The values in the table are the elastic constant C11, elastic constant C12, maximum zone-centre phonon frequency without LO shift and shear modulus of 16 crystals that contain tin, each calculated with PBEsol in SIESTA.

| crystal | structure | C11 (GPa) | C12 (GPa) | max. phonon at Γ, no LO shift (cm⁻¹) | shear modulus (GPa) |
|---|---|---|---|---|---|
| SnO2 | rutile | 208.7 | 161.3 | 719.52 | 78.5 |
| AgAu2Sn | P4/mmm | 131.4 | 116.5 | 161.34 | 28.3 |
| SrSn2PbO6 | P4/mmm | 294.1 | 80.5 | 736.71 | 89.8 |
| SrCaSn2O6 | P4/mmm | 310.6 | 75.2 | 790.63 | 82.8 |
| InAuSn | half-Heusler | 102.8 | 65.5 | 125.88 | 17.7 |
| InCuSn2 | P4/mmm | 72.0 | 64.4 | 144.42 | 8.8 |
| CdAuSn2 | P-3m1 | 89.2 | 63.1 | 178.96 | 19.4 |
| MgSnTe2 | P4/mmm | 89.2 | 50.5 | 140.03 | 29.5 |
| Si3Sn | R3m | 141.2 | 41.6 | 470.51 | 47.1 |
| MgSnPbS3 | P3m1 | 103.5 | 39.9 | 284.62 | 34.3 |
| ZnSnTe2 | R-3m | 78.5 | 38.5 | 145.06 | 22.1 |
| Si2Ge3Sn3 | P3m1 | 108.8 | 37.9 | 433.89 | 35.5 |
| SnS2 | Fd-3m | 63.9 | 26.1 | 316.92 | 26.4 |
| KSnSb | P6_3mc | 47.4 | 16.3 | 178.77 | 14.1 |
| KInSn | half-Heusler | 52.9 | 12.7 | 167.74 | 14.7 |
| TiSnS4 | I-4 | 24.9 | 7.4 | 424.79 | 11.1 |

The shear modulus and the maximum zone-centre phonon frequency without LO shift tended to go up together in this table. The tendency did not hold for MgSnTe2 and TiSnS4. Although MgSnTe2 had the higher shear modulus, 29.5 GPa against 11.1 GPa, its maximum zone-centre phonon frequency without LO shift was lower (140.03 cm⁻¹ against 424.79 cm⁻¹). The highest maximum zone-centre phonon frequency without LO shift belonged to SrCaSn2O6 (790.63 cm⁻¹), the lowest to InAuSn (125.88 cm⁻¹).